## Crystals that contain oxygen and their calculated volume per atom and minimum direct gap

Listed here are 12 crystals that contain oxygen together with their volume per atom and minimum direct gap, which were computed with r2SCAN using VASP 6.6.1. The column of mean atomic masses is taken from the formulas and does not come from the calculations.

| crystal | mean atomic mass (u) | volume per atom (Å³) | minimum direct gap (eV) |
|---|---|---|---|
| YSc2AlO6 (R3) | 30.18 | 11.27 | 5.13 |
| NaLaHf2O6 (I-42m) | 61.49 | 13.17 | 4.62 |
| LaNbO4 (C2/c) | 49.30 | 13.93 | 4.36 |
| LiTaO3 (R3c) | 47.18 | 10.55 | 4.31 |
| ZrSnO4 (Pnc2) | 45.66 | 12.21 | 3.79 |
| YScGa2O6 (P-3m1) | 36.93 | 11.73 | 3.58 |
| CaGeSn2O6 (P4/mmm) | 44.61 | 12.99 | 2.87 |
| Ce2HfO6 (P-3m1) | 61.64 | 12.44 | 1.89 |
| TaNbO5 (I4mm) | 50.55 | 18.86 | 1.74 |
| LaMnPO (P4/nmm) | 60.21 | 18.18 | 1.23 |
| Cs2Rb2Br2O (I4/mmm) | 87.51 | 41.09 | 0.68 |
| MgSn7O8 (R3m) | 61.45 | 19.89 | 0.60 |

Of all the crystals in the table, Cs2Rb2Br2O shows the largest volume per atom (41.09 Å³) and LiTaO3 the smallest (10.55 Å³). The volume per atom and the minimum direct gap tend to move in opposite directions: where the volume per atom is larger, the minimum direct gap is mostly smaller. NaLaHf2O6 and YScGa2O6 go against this: NaLaHf2O6 has the larger volume per atom of the two (13.17 Å³ against 11.73 Å³), yet its minimum direct gap is larger (4.62 eV against 3.58 eV).